For 17 crystals that contain oxygen we tabulate the density and mean nearest-neighbour distance. These are computed results, obtained with PET-OMAD-S using UPET 0.3.1. The mean atomic mass in the table is not a calculated result. It follows directly from the chemical formula.

```
crystal                 mean atomic mass (u)  density (g/cm³)  mean nearest-neighbour distance (Å)
HfPbO3 (P4mm)                           86.7             10.3                               2.1314
LuTa3O9 (P2_1/m)                        66.3              8.9                               1.9595
Ba2YNbO6 (Fm-3m)                        55.2              6.2                               2.2111
Ba2Ca2Zn3HgO8 (P4/mmm)                  55.0              6.1                               2.1319
TaNbSb2O10 (Pm)                         48.4              5.8                               1.9195
Y2TaNbO8 (P2)                           48.3              6.6                               1.9712
YGa2InO6 (Cm)                           43.9              6.0                               1.9466
GaCuO2 (R3m)                            41.3              5.8                               1.8994
RbTcO4 (I4_1/a)                         41.1              3.7                               1.9185
ZnO (P6_3mc)                            40.7              5.7                               1.9708
Li2TaVO6 (R-3)                          34.2              5.8                               1.8994
TiNbO4 (Cmmm)                           34.1              5.2                               1.9759
ZrTiO4 (Cmmm)                           33.8              4.9                               1.9840
ScGaO3 (Cm)                             32.5              4.8                               1.9436
Ca2ScNbO6 (P4/mmm)                      31.4              4.1                               2.0993
Sc2AlGaO6 (P-6m2)                       28.3              4.4                               1.9401
MgO2 (R-3m)                             18.8              3.1                               1.6747
```

As a general trend, a crystal with a higher density tends to have a higher mean atomic mass too. The trend does not hold for ZrTiO4 and RbTcO4. Although the density of ZrTiO4 is higher (4.9 g/cm³ against 3.7 g/cm³), its mean atomic mass of 33.8 u is lower than the 41.1 u of RbTcO4. The larger volume per atom of RbTcO4 accounts for its lower density compared with ZrTiO4, despite its heavier atoms. Density equals mean atomic mass over volume per atom, and the volumes are 18.580 Å³ and 11.498 Å³ respectively. If we separate out the 3 crystals that contain scandium, their mean density comes to 4.4 g/cm³, compared with 6.0 g/cm³ for the rest.